# Crystals of space group P4/mmm that contain zinc: calculated mean nearest-neighbour distance, density of states near the Fermi level and formation energy

Listed below are 10 crystals of space group P4/mmm that contain zinc together with their mean nearest-neighbour distance, density of states near the Fermi level and formation energy, as calculated with PBEsol using the unnamed code. The mean atomic mass in the table is not a calculated result but follows directly from the chemical formula.

```
crystal,mean nearest-neighbour distance (Å),DOS within 0.2 eV of the Fermi level (states/eV per atom),formation energy (eV/atom),mean atomic mass (u)
Zn3GeO4,2.10,0.07,-1.1293,42
Zn3BN3,1.74,0.07,-0.0392,36
ZnNiCu2,2.50,0.28,-0.1335,63
ZnGa2SiO6,1.92,0.30,-1.0929,33
ZrZn2Ge,2.78,0.31,-0.4422,74
ScZnAu6,2.87,0.44,-0.3277,162
ZnCoGe2S4,2.28,0.51,0.0389,50
Ti6ZnAlC2,2.23,0.61,-0.5972,40
LiZnPt6,2.72,0.69,-0.3513,155
La6MgZn,3.44,1.22,-0.0414,115
```

For most pairs of crystals, the one with the larger mean nearest-neighbour distance also has the higher density of states near the Fermi level. ZrZn2Ge and Ti6ZnAlC2 run against this tendency. ZrZn2Ge has the larger mean nearest-neighbour distance of the two (2.78 Å and 2.23 Å), while its density of states near the Fermi level is lower (0.31 states/eV per atom and 0.61 states/eV per atom). Another counterexample is given by ScZnAu6 and LiZnPt6. With 2.87 Å, the mean nearest-neighbour distance of ScZnAu6 is larger than the 2.72 Å of LiZnPt6, whereas the density of states near the Fermi level of ScZnAu6, 0.44 states/eV per atom, is lower than that of LiZnPt6, 0.69 states/eV per atom.